## Comparing films that contain germanium by mean nearest-neighbour distance, surface energy and density of states near the Fermi level

Below you will find 12 films that contain germanium. Their mean nearest-neighbour distance, surface energy and density of states near the Fermi level were calculated with PBEsol, and the unnamed code was the program used.

```
crystal,crystal structure,film,mean nearest-neighbour distance (Å),surface energy (J/m²),DOS within 0.2 eV of the Fermi level (states/eV per atom)
WGe2(101),I4/mmm,12.3 Å,2.64,1.7,0.4
LaTiGe2(001),Cmcm,4.1 Å,2.68,1.4,1.4
YRh2Ge2(100),I4/mmm,4.1 Å,2.47,1.7,0.8
PtIrSiGe(010),Pmc2_1,12.2 Å,2.41,2.1,0.2
W2SiGe(11-20),P-6m2,7.8 Å,2.49,2.5,0.7
W2Si3Ge(010),Cmmm,7.9 Å,2.54,2.4,0.6
CoNiSiGe(010),P2_1/m,4.9 Å,2.25,2.0,0.6
NiPtSiGe(010),P2_1/m,5.3 Å,2.31,1.7,0.6
NiPtGe2(010),P2_1/c,14.8 Å,2.39,1.4,0.4
Th3Ge2(101),P4/mbm,3.6 Å,2.90,1.7,1.5
Th2SiGe(010),Pmc2_1,17.6 Å,2.85,1.6,0.8
ThGe2(100),Cmmm,4.0 Å,2.71,1.3,1.0
```

Next, compare mean nearest-neighbour distance and density of states near the Fermi level. In this table, a larger mean nearest-neighbour distance usually goes along with a higher density of states near the Fermi level. Not every pair follows it. Compare WGe2(101) and YRh2Ge2(100): the mean nearest-neighbour distance of WGe2(101) is 2.64 Å, that of YRh2Ge2(100) is 2.47 Å, but for the density of states near the Fermi level we find 0.4 states/eV per atom for WGe2(101) and 0.8 states/eV per atom for YRh2Ge2(100), so the density of states near the Fermi level of WGe2(101) is lower. A second exception appears when we compare PtIrSiGe(010) with CoNiSiGe(010). Of the two, PtIrSiGe(010) has the larger mean nearest-neighbour distance (2.41 Å against 2.25 Å), yet its density of states near the Fermi level is lower than that of CoNiSiGe(010) (0.2 states/eV per atom against 0.6 states/eV per atom). Looking down the column, Th3Ge2(101) has the highest density of states near the Fermi level in the table (1.5 states/eV per atom), while PtIrSiGe(010) has the lowest (0.2 states/eV per atom).